Calculated quasiparticle mass enhancement and maximum instantaneous d-shell moment of crystals that contain tantalum

In a series of w2dynamics 1.1.5 on the bands of Quantum ESPRESSO 7.5 calculations with PBEsol+DMFT, the quasiparticle mass enhancement and maximum instantaneous d-shell moment were determined for 13 crystals that contain tantalum, and the table summarizes the outcome. The crystal structures were taken from an earlier relaxation with r2SCAN. The calculations assume a paramagnet at 600 K.

| crystal | structure | mass enhancement | max. instantaneous moment of a d shell (μB) |
|---|---|---|---|
| HfTaV2Ge2 | P4mm | 1.13 | 1.82 |
| Ta2NbWSi4 | Pmm2 | 1.02 | 1.72 |
| Ta2RuW | Heusler | 1.03 | 1.51 |
| Ta4NiPt | I422 | 1.03 | 1.08 |
| TaNb2CN2 | Amm2 | 1.06 | 1.61 |
| Ta3VC4 | Pm-3m | 1.19 | 1.80 |
| Ti2TaSi6 | C222 | 1.07 | 1.63 |
| TaNb2MoC2 | P3m1 | 1.07 | 1.74 |
| TaMoO4 | Cmmm | 2.20 | 1.95 |
| TaVSi2As2 | P4mm | 1.10 | 1.80 |
| Ta3NbB4 | Pm-3m | 1.01 | 1.64 |
| TaMoN2 | Pmm2 | 1.09 | 1.69 |
| TaNbP2 | Pc | 1.04 | 1.71 |

The maximum instantaneous d-shell moment spans a range from 1.08 μB for Ta4NiPt up to 1.95 μB for TaMoO4. The quasiparticle mass enhancement and the maximum instantaneous d-shell moment broadly rise together: crystals whose quasiparticle mass enhancement is larger usually also have a larger maximum instantaneous d-shell moment. An exception to the trend appears when TaNb2CN2 is compared with Ta2NbWSi4. The quasiparticle mass enhancement of TaNb2CN2, 1.06, is larger than that of Ta2NbWSi4, 1.02, and still its maximum instantaneous d-shell moment is smaller, 1.61 μB against 1.72 μB. The calculations leave open whether each crystal can be made in practice, and some of them exist only on paper.